**Worked example: work function and density of states near the Fermi level of films with (100) faces**

The table below lists the work function and density of states near the Fermi level of 6 films with (100) faces, all calculated with LDA in Quantum ESPRESSO 7.5.

```json
[
  {"crystal": "WMoN2(100)", "crystal structure": "Pnnm", "film": "7.3 Å", "work function (eV)": 4.880, "DOS within 0.2 eV of the Fermi level (states/eV per atom)": 0.4},
  {"crystal": "VO2(100)", "crystal structure": "P4_2/mnm", "film": "4.5 Å", "work function (eV)": 5.631, "DOS within 0.2 eV of the Fermi level (states/eV per atom)": 1.0},
  {"crystal": "NbW(100)", "crystal structure": "–", "film": "10 Å, Nb at the surface", "work function (eV)": 4.174, "DOS within 0.2 eV of the Fermi level (states/eV per atom)": 1.2},
  {"crystal": "TaWMo(100)", "crystal structure": "Fmm2", "film": "6.3 Å", "work function (eV)": 4.329, "DOS within 0.2 eV of the Fermi level (states/eV per atom)": 1.3},
  {"crystal": "NiRu(100)", "crystal structure": "C2/m", "film": "4.2 Å", "work function (eV)": 5.357, "DOS within 0.2 eV of the Fermi level (states/eV per atom)": 1.7},
  {"crystal": "PdPt(100)", "crystal structure": "P4/nmm", "film": "8.2 Å", "work function (eV)": 5.521, "DOS within 0.2 eV of the Fermi level (states/eV per atom)": 2.0}
]
```

- The largest work function in this table is that of VO2(100), 5.631 eV, while the smallest is that of NbW(100), 4.174 eV.
- There is no clear link between the density of states near the Fermi level and the work function among these crystals.
- The mean work function is 4.461 eV for the 3 crystals that contain tungsten, and 5.503 eV for those that do not.